### Computed layer spacing, mean nearest-neighbour distance and interlayer binding energy for sheets that contain selenium

For 6 sheets that contain selenium, I ran rev-vdW-DF2 calculations in CP2K 2026.2 and collected the layer spacing, mean nearest-neighbour distance and interlayer binding energy in the table below.

| crystal | form | layer spacing (Å) | mean nearest-neighbour distance (Å) | binding energy of the two layers (J/m²) |
|---|---|---|---|---|
| InSe | turned 180°, Se over a hollow | 8.377 | 2.6875 | 0.27 |
| GaInTeSe | parallel, Se over a hollow | 8.359 | 2.6637 | 0.25 |
| GeSb2Se4 | turned 180°, Se over Se | 14.204 | 2.8053 | 0.21 |
| TaSeS | parallel, Se over a hollow | 6.251 | 2.5173 | 0.43 |
| TiSeS | turned 180°, S over Se | 6.449 | 2.4661 | 0.26 |
| NbSe2 | turned 180°, Se over Nb | 6.539 | 2.6246 | 0.38 |

There is a tendency for the interlayer binding energy to be lower where the layer spacing is larger. An exception to this is InSe compared with GaInTeSe. Its layer spacing is larger (8.377 Å against 8.359 Å), and still its interlayer binding energy (0.27 J/m²) is higher than that of GaInTeSe (0.25 J/m²). TaSeS has the highest interlayer binding energy in the table at 0.43 J/m², and GeSb2Se4 the lowest interlayer binding energy at 0.21 J/m². TiSeS and NbSe2 have nearly the same layer spacing (6.449 Å and 6.539 Å), but clearly different interlayer binding energies: 0.26 J/m² and 0.38 J/m².